### Calculated density, density of states near the Fermi level and mean nearest-neighbour distance, crystals of space group P3m1

Below: density, density of states near the Fermi level and mean nearest-neighbour distance for 14 crystals of space group P3m1, as calculated with PBEsol in GPAW 26.7.0. Mean atomic mass was not a result of the runs. It was worked out from each formula.

| crystal | density (g/cm³) | DOS within 0.2 eV of the Fermi level (states/eV per atom) | mean nearest-neighbour distance (Å) | mean atomic mass (u) |
|---|---|---|---|---|
| Al5NiCuPt2 | 7.361 | 0.505 | 2.46 | 72 |
| NbWSiC | 10.131 | 0.656 | 2.30 | 79 |
| In2Ni2Pd | 9.354 | 0.544 | 2.53 | 91 |
| AgAuPdSn | 10.834 | 0.456 | 2.72 | 132 |
| Cd2SnTeSe2 | 6.994 | 0.146 | 2.88 | 105 |
| Nb2Mo2P3C | 7.313 | 0.306 | 2.38 | 60 |
| Al2GaCu2 | 5.674 | 0.310 | 2.46 | 50 |
| CoPtRuSi6 | 6.700 | 0.363 | 2.35 | 58 |
| MgGeSb2 | 4.512 | 0.445 | 2.66 | 85 |
| InAuSb2 | 7.467 | 0.526 | 2.69 | 139 |
| AlB3As2N2 | 4.444 | 0.037 | 1.76 | 30 |
| MnFeNi | 9.135 | 1.281 | 2.38 | 56 |
| Ni3Si5Bi | 6.415 | 0.253 | 2.34 | 58 |
| AlBSbN | 5.005 | 0.106 | 1.85 | 43 |

Crystals with a higher mean atomic mass mostly had a larger mean nearest-neighbour distance as well. NbWSiC and Al2GaCu2 were one exception. Although NbWSiC had the higher mean atomic mass (79 u, against 50 u for Al2GaCu2), its mean nearest-neighbour distance of 2.30 Å was smaller than the 2.46 Å of Al2GaCu2. The mean nearest-neighbour distance ranged from 1.76 Å for AlB3As2N2 up to 2.88 Å for Cd2SnTeSe2.